## Table of maximum zone-centre phonon frequency without LO shift and lattice parameter a for crystals of space group P-43m

Each of the 8 crystals of space group P-43m in the table was calculated with MACE-MPA-0+D3(BJ) in MACE, and the columns give the maximum zone-centre phonon frequency without LO shift and lattice parameter a that came out.

```
crystal,"max. phonon at Γ, no LO shift (cm⁻¹)",a (Å)
ZrHf3O8,709.20,5.0899
NbCu3O4,690.14,5.1628
Zn3CdO4,501.69,4.7198
VCu3S4,426.55,5.3226
VCu3Se4,317.21,5.4917
VCu3Te4,262.77,5.7591
NbAu3Se4,211.57,5.9193
Sn3As4,210.37,5.7926
```

Most crystals with a higher maximum zone-centre phonon frequency without LO shift show a smaller lattice parameter a, but this holds as a tendency rather than a rule. The tendency does not hold for ZrHf3O8 and Zn3CdO4. The maximum zone-centre phonon frequency without LO shift of ZrHf3O8 is higher, 709.20 cm⁻¹ compared with 501.69 cm⁻¹, but its lattice parameter a, 5.0899 Å, is larger than that of Zn3CdO4, 4.7198 Å. If we split the table into the 3 crystals that contain oxygen and the rest, the mean maximum zone-centre phonon frequency without LO shift comes out at 633.68 cm⁻¹ and 285.69 cm⁻¹ respectively.